## Results on ionisation energy and band gap for sheets that contain gallium

Listed below are the ionisation energy and band gap of 12 sheets that contain gallium. All values are calculated, with HSE06@PBE as the method and GPAW 26.7.0 as the program. The structures used here were relaxed beforehand with PBE+D3(BJ).

```
crystal                               form  ionisation energy (eV)  band gap (eV)
Ga3Se2S                       single layer                    6.43            3.0
GaAgBr4                       single layer                    7.03            2.6
GaTeCl                            3 layers                    6.97            2.9
GaIn3Se3S                         2 layers                    6.08            1.7
Ga3In3Te2Se4                  single layer                    5.95            2.2
Ga3SeS2                       single layer                    6.56            3.1
GaS           turned 180°, S over a hollow                    6.45            2.8
GaIn2Se2S                     single layer                    6.49            2.3
Li3AlGa2S6                        2 layers                    7.50            3.3
GaSe                              2 layers                    5.82            2.2
GaTe                              3 layers                    4.91            1.0
Ga3InSe2S2                        2 layers                    6.11            2.3
```

In general, the higher the ionisation energy, the larger the band gap, with some exceptions. GaAgBr4 and Ga3Se2S form an exception: the higher ionisation energy belongs to GaAgBr4 (7.03 eV, compared with 6.43 eV), whereas its band gap (2.6 eV) is smaller than that of Ga3Se2S (3.0 eV). The highest ionisation energy in the table belongs to Li3AlGa2S6 (7.50 eV), the lowest to GaTe (4.91 eV).